Listed below are the distance to the site's neighbours and substitution energy of 8 lanthanum-doped crystals that contain oxygen, as calculated with SevenNet-l3i5 in SevenNet.

```
crystal    crystal structure                                                              defect  mean distance to neighbours (Å)  substitution energy (eV)
ScTaO4                  C2/c                                          La-doped, cell of 24 atoms                             2.45                       0.0
HfNb3O6                  R-3                                          La-doped, cell of 40 atoms                             2.36                       0.8
Ba4Ta2O9              P6_3/m                                          La-doped, cell of 30 atoms                             2.40                      -1.1
BaTiO3                   R3m  La-doped, −1% biaxial strain in the (0001) plane, cell of 35 atoms                             2.79                      -1.4
MgZn2O3               Cmc2_1                                          La-doped, cell of 24 atoms                             2.28                       0.2
CaH2CClO3               C2/m                                          La-doped, cell of 32 atoms                             2.56                      -1.0
Y2O3                    R-3c                                          La-doped, cell of 30 atoms                             2.44                       0.3
GdO              zinc blende                                          La-doped, cell of 32 atoms                             2.78                      -1.2
```

In most cases, the substitution energy is lower where the distance to the site's neighbours is larger. Counter to the trend, La-doped ScTaO4 shows a substitution energy of 0.0 eV, which is higher than the -1.1 eV found for La-doped Ba4Ta2O9, even though La-doped ScTaO4 has the larger distance to the site's neighbours (2.45 Å against 2.40 Å). The distance to the site's neighbours is largest for La-doped BaTiO3 (2.79 Å) and smallest for La-doped MgZn2O3 (2.28 Å). The defect energies are stated for neutral defects, with atoms exchanged with the pure elements.